## Worked example: band gaps of crystals of space group R-3m that contain nitrogen

Using vdW-DF as implemented in SIESTA 5.4.2, the band gaps were calculated for 6 crystals of space group R-3m that contain nitrogen. The results are shown below. The atomic positions and cell shapes come from an earlier relaxation with r2SCAN. Keep in mind that the mean atomic mass needs no calculation of this kind, since the formula alone fixes it.

| crystal | band gap (eV) | mean atomic mass (u) |
|---|---|---|
| Zr3NbC2N2 | 0.0 | 52.33 |
| Hf7CN6 | 0.0 | 96.11 |
| Nb2CN | 0.0 | 52.96 |
| GaIn4N5 | 0.3 | 59.90 |
| Sc4GaN5 | 0.5 | 31.96 |
| Al4GaN5 | 3.4 | 24.77 |

Here the mean atomic mass and the band gap tend to move in opposite directions. Not every pair follows this. Although GaIn4N5 has a higher mean atomic mass than Zr3NbC2N2 (59.90 u against 52.33 u), its band gap is larger (0.3 eV against 0.0 eV). Splitting the table helps: the 3 crystals that contain carbon average 0.0 eV in band gap, while the others average 1.4 eV.